# Calculated Fermi velocity and net spin moment per atom for crystals of two elements

Listed below are the Fermi velocity and net spin moment per atom of 14 crystals of two elements. The values were calculated with VASP at the r2SCAN level. The geometries used here were obtained from an earlier relaxation with LDA. Unlike the other quantities, the mean atomic mass is fixed by the chemical formula and requires no calculation.

```
crystal	structure	mean atomic mass (u)	mean Fermi velocity (×10⁵ m/s)	net moment per atom (μB)
BaGd	CsCl type	147.3	4.0	4.0
SmTe	NiAs type	139.0	0.5	3.0
SmTe	rock salt	139.0	1.7	2.9
Fe3Co	R-3m	56.6	6.3	2.4
Fe3Rh	R-3m	67.6	5.5	2.3
EuGe2	P6/mmm	99.1	3.6	2.3
MnSe	rock salt	67.0	6.7	2.3
FeO	rock salt	35.9	3.6	2.0
CoO	rock salt	37.5	1.0	1.5
CoRh	Pmmn	80.9	3.3	1.2
CoAg	WC type	83.4	5.6	0.9
FeW3	R-3m	151.8	5.4	0.6
NiPd	R-3m	82.6	4.7	0.6
NiPt	R-3m	126.9	5.5	0.5
```

The Fermi velocities range from 0.5 ×10⁵ m/s for SmTe (NiAs type) to 6.7 ×10⁵ m/s for MnSe. For the crystals considered here, net spin moment per atom and Fermi velocity vary largely independently of each other.